**Films with (110) faces and their calculated surface energy, mean nearest-neighbour distance, ionisation energy and minimum direct gap**

For 19 films with (110) faces, the surface energy, mean nearest-neighbour distance, ionisation energy and minimum direct gap listed here were obtained from calculations with PBEsol, carried out in the unnamed plane-wave code.

| crystal | crystal structure | film | surface energy (J/m²) | mean nearest-neighbour distance (Å) | ionisation energy (eV) | minimum direct gap (eV) |
|---|---|---|---|---|---|---|
| Mg2C(110) | antifluorite | 7.7 Å | 1.42 | 2.273 | 3.94 | 0.277 |
| InAs(110) | zinc blende | 19.4 Å | 0.55 | 2.625 | 4.84 | 0.334 |
| BaSrBiCl(110) | P4/mmm | 9.9 Å | 0.27 | 3.223 | 3.18 | 0.342 |
| HgTe(110) | zinc blende | 11.6 Å | 0.19 | 2.775 | 4.83 | 0.380 |
| Pb2SeS(110) | P2/m | 3.7 Å | 0.53 | 2.673 | 4.21 | 0.441 |
| CdSn4Se5(110) | I4/m | 13.2 Å | 0.30 | 2.738 | 4.18 | 0.530 |
| YScInN3(110) | I4mm | 4.7 Å | 0.99 | 2.206 | 3.61 | 0.605 |
| BeSnAs2(110) | I-42d | 15.8 Å | 0.85 | 2.330 | 4.88 | 0.688 |
| GeO2(110) | C222_1 | 13.2 Å | 1.27 | 1.721 | 7.01 | 0.688 |
| AlWO4(110) | C2/m | 14.5 Å | 1.56 | 1.874 | 5.42 | 0.781 |
| HfCu2Se3(110) | C2/m | 11.2 Å | 0.60 | 2.390 | 5.31 | 0.801 |
| CdGeAs2(110) | I-42d | 4.2 Å | 0.49 | 2.416 | 5.36 | 0.990 |
| GaInP2(110) | Pmn2_1 | 10.7 Å | 0.97 | 2.407 | 4.71 | 1.297 |
| Cs2PtBr6(110) | Fm-3m | 3.8 Å | 0.12 | 2.711 | 6.26 | 1.895 |
| NaLiAl2Se4(110) | C222_1 | 13.2 Å | 0.30 | 2.418 | 5.50 | 2.394 |
| NbBiO4(110) | Cmc2_1 | 11.3 Å | 0.51 | 1.976 | 6.39 | 2.824 |
| ZrO2(110) | P2_1/c | 10.9 Å | 1.36 | 2.038 | 5.91 | 3.749 |
| Sc2Si2O7(110) | C2/m | 5.1 Å | 1.04 | 1.706 | 6.99 | 3.772 |
| LiCl(110) | rock salt | 14.3 Å | 0.37 | 2.438 | 6.69 | 5.197 |

In general, a larger minimum direct gap is accompanied by a higher ionisation energy, though the relation is not strict. An exception is found in NaLiAl2Se4(110) and GeO2(110). The minimum direct gap of NaLiAl2Se4(110) is larger (2.394 eV against 0.688 eV), but its ionisation energy, at 5.50 eV, is lower than that of GeO2(110), at 7.01 eV. YScInN3(110) and InAs(110) also run counter to the general trend: with 0.605 eV against 0.334 eV, YScInN3(110) has the larger minimum direct gap, while its ionisation energy (3.61 eV) is lower than that of InAs(110) (4.84 eV). The values of minimum direct gap lie between 0.277 eV, found for Mg2C(110), and 5.197 eV, found for LiCl(110).